Mean nearest-neighbour distance and band gap of films that contain copper from calculation

This table gives the mean nearest-neighbour distance and band gap of 14 films that contain copper. Every value was computed with r2SCAN+D3(BJ) using the unnamed code.

```
crystal             crystal structure                     film  mean nearest-neighbour distance (Å)  band gap (eV)
LiCuS(11-20)                 P6_3/mmc                    9.7 Å                                 2.29           2.59
ScGaCu2O4(11-20)                P-3m1                    4.6 Å                                 1.85           1.07
BaCu2As2(100)                  I4/mmm                    8.4 Å                                 2.57           0.00
ScInCu2O4(11-20)                P-3m1                    8.1 Å                                 1.88           0.75
InCuSe2(110)                    I-42d                   10.2 Å                                 2.42           0.81
ScCuSi(10-10)                       –  11 Å, Sc at the surface                                 2.53           0.00
Cu2PS4(100)                     I-42m                   13.3 Å                                 2.10           0.00
TiAlCu2(110)                  Heusler                    4.2 Å                                 2.53           0.00
Sr2Cu3O5(100)                    Cmmm                    5.8 Å                                 2.00           0.00
MgSc2Cu3Si3(10-10)                  –  11 Å, Mg at the surface                                 2.53           0.00
CuScO2(11-20)                P6_3/mmc                    6.5 Å                                 1.86           2.52
Sc2CdCu3Si3(10-10)                  –  11 Å, Cd at the surface                                 2.53           0.00
AlCuO2(10-10)                P6_3/mmc                    7.4 Å                                 1.84           1.68
LiSc2Cu3Si3(10-10)                  –  11 Å, Li at the surface                                 2.51           0.00
```

Values of mean nearest-neighbour distance range from 1.84 Å for AlCuO2(10-10) up to 2.57 Å for BaCu2As2(100). Sorting by band gap shows a tendency: the larger the band gap, the smaller the mean nearest-neighbour distance, with some departures. For LiCuS(11-20) (band gap 2.59 eV, mean nearest-neighbour distance 2.29 Å) and ScGaCu2O4(11-20) (band gap 1.07 eV, mean nearest-neighbour distance 1.85 Å), the tendency fails: the larger band gap belongs to LiCuS(11-20), yet its mean nearest-neighbour distance is larger.